### Crystals that contain manganese and their calculated maximum atomic spin moment, density of states near the Fermi level and Fermi velocity

The following table holds 6 crystals that contain manganese. For each of them the maximum atomic spin moment, density of states near the Fermi level and Fermi velocity were calculated with PBE, and the program used was VASP 6.6.1. We did not relax the structures with the same method: that step had already been done with LDA.

```
crystal          max. spin moment of an atom (μB)  DOS within 0.2 eV of the Fermi level (states/eV per atom)  mean Fermi velocity (×10⁵ m/s)
Mn2SeO (I-4m2)                              3.055                                                       0.71                             1.7
Mn2FeCo (Pmmm)                              2.261                                                       1.26                             2.3
Mn2CoRu (Pmmm)                              2.141                                                       1.57                             2.5
Mn2CoPd (Pmmm)                              2.471                                                       1.47                             2.5
MnFe3 (P4/mmm)                              2.196                                                       0.99                             2.6
MnS (rock salt)                             3.524                                                       0.70                             5.9
```

On the whole, the density of states near the Fermi level is lower where the maximum atomic spin moment is larger, although this is a tendency and not a strict rule. Mn2CoPd and MnFe3 go against this. Although Mn2CoPd has the larger maximum atomic spin moment of the two (2.471 μB and 2.196 μB), its density of states near the Fermi level of 1.47 states/eV per atom is higher than the 0.99 states/eV per atom of MnFe3. Averaged over the 3 crystals that contain cobalt, the maximum atomic spin moment is 2.291 μB, compared with 2.925 μB for the remaining crystals.